Calculated net spin moment per atom and density of states near the Fermi level of films that contain iron

This table holds the net spin moment per atom and density of states near the Fermi level for 9 films that contain iron. None of it is measured: the numbers were computed with PBE, using GPAW. The crystal structures were relaxed beforehand with PBEsol, not with the method used for these values.

| crystal | crystal structure | film | net moment per atom (μB) | DOS within 0.2 eV of the Fermi level (states/eV per atom) |
|---|---|---|---|---|
| NbZn2Fe(110) | P4/mmm | 7.7 Å | 0.60 | 0.64 |
| FePd(11-20) | R-3m | 5.3 Å | 1.64 | 0.81 |
| Fe6AuPt(111) | – | 8 Å, Au at the surface | 2.05 | 1.09 |
| Fe3Co5Mo2(110) | – | 10 Å, Mo at the surface | 1.47 | 1.18 |
| FeB(001) | Pnma | 4.0 Å | 0.98 | 0.38 |
| FeCo(010) | Cmme | 7.9 Å | 2.18 | 1.15 |
| Fe3Ge(0001) | P6_3/mmc | 4.2 Å | 1.69 | 1.02 |
| GaFe3(0001) | P6_3/mmc | 8.2 Å | 1.69 | 0.85 |
| MnGaFeBi(100) | Pmn2_1 | 6.2 Å | 1.34 | 0.70 |

There is a rough trend in the table: a larger net spin moment per atom mostly comes with a higher density of states near the Fermi level. Take Fe3Ge(0001) (net spin moment per atom 1.69 μB, density of states near the Fermi level 1.02 states/eV per atom) and Fe3Co5Mo2(110) (net spin moment per atom 1.47 μB, density of states near the Fermi level 1.18 states/eV per atom). The first has the larger net spin moment per atom, but its density of states near the Fermi level is lower, which goes against the trend. The largest net spin moment per atom belongs to FeCo(010), with 2.18 μB, and the smallest net spin moment per atom to NbZn2Fe(110), with 0.60 μB.